Calculations with PW91 in SIESTA give the net spin moment per atom, degree of spin polarisation near the Fermi level and density of states near the Fermi level of 6 crystals of space group Fm-3m, collected in the table below. Structural relaxation was done beforehand, with PBE. No calculation was needed for the mean atomic mass, which the formula determines.

\begin{tabular}{lrrrr}
\hline
crystal & net moment per atom (μB) & degree of spin polarisation (\%) & DOS within 0.2 eV of the Fermi level (states/eV per atom) & mean atomic mass (u) \\
\hline
Ba2LaIrO6 & 0.200 & 83.7 & 0.363 & 70 \\
Ni3Pd & 0.565 & 75.5 & 1.593 & 71 \\
Ni3Au & 0.390 & 71.0 & 1.425 & 93 \\
Mn6NiIrN2 & 1.821 & 42.0 & 0.912 & 61 \\
Mn6FeIrN2 & 0.533 & 12.2 & 1.195 & 61 \\
Mn6CoIrN2 & 1.303 & 11.9 & 1.194 & 61 \\
\hline
\end{tabular}

Looking at degree of spin polarisation near the Fermi level alone, Ba2LaIrO6 leads with 83.7 %, and Mn6CoIrN2 trails with 11.9 %. By and large, the higher the mean atomic mass, the higher the degree of spin polarisation near the Fermi level. The tendency has exceptions, among them Ni3Au and Ba2LaIrO6. Although the mean atomic mass of Ni3Au is higher, at 93 u against 70 u, its degree of spin polarisation near the Fermi level is lower: 71.0 % against 83.7 %. For degree of spin polarisation near the Fermi level, the 3 crystals that contain manganese average 22.0 %, against 76.7 % for the others.